### Calculated surface energy, work function and density of states near the Fermi level for films with (100) faces that contain phosphorus

Calculations with PBEsol in VASP 6.6.1 gave surface energy, work function and density of states near the Fermi level for 10 films with (100) faces that contain phosphorus, as tabulated below.

| crystal | crystal structure | film | surface energy (J/m²) | work function (eV) | DOS within 0.2 eV of the Fermi level (states/eV per atom) |
|---|---|---|---|---|---|
| CeIr2P2(100) | P4/nmm | 8.2 Å | 1.524 | 4.1 | 1.11 |
| MnCo2WP2(100) | Pmn2_1 | 5.3 Å | 2.623 | 4.8 | 1.00 |
| CaCo2P2(100) | I4/mmm | 3.8 Å | 1.620 | 4.0 | 0.91 |
| Fe3NiP2(100) | Pmn2_1 | 7.0 Å | 2.407 | 4.8 | 0.85 |
| TaVP2(100) | Imm2 | 6.4 Å | 2.917 | 4.8 | 0.81 |
| CsMnP(100) | P4/nmm | 9.5 Å | 0.571 | 2.2 | 0.66 |
| MoP2(100) | Cmc2_1 | 9.4 Å | 2.536 | 4.4 | 0.58 |
| TaNbAsP(100) | Imm2 | 6.7 Å | 2.631 | 4.8 | 0.52 |
| NiBiP(100) | Pca2_1 | 12.0 Å | 0.468 | 4.2 | 0.39 |
| SrSnP(100) | P4/nmm | 6.5 Å | 0.733 | 3.3 | 0.25 |

Surface energy generally follows work function: crystals whose work function is larger mostly have a higher surface energy. Compare NiBiP(100) and CaCo2P2(100): NiBiP(100) has the larger work function (4.2 eV, 4.0 eV), yet its surface energy of 0.468 J/m² is lower than that of CaCo2P2(100), 1.620 J/m².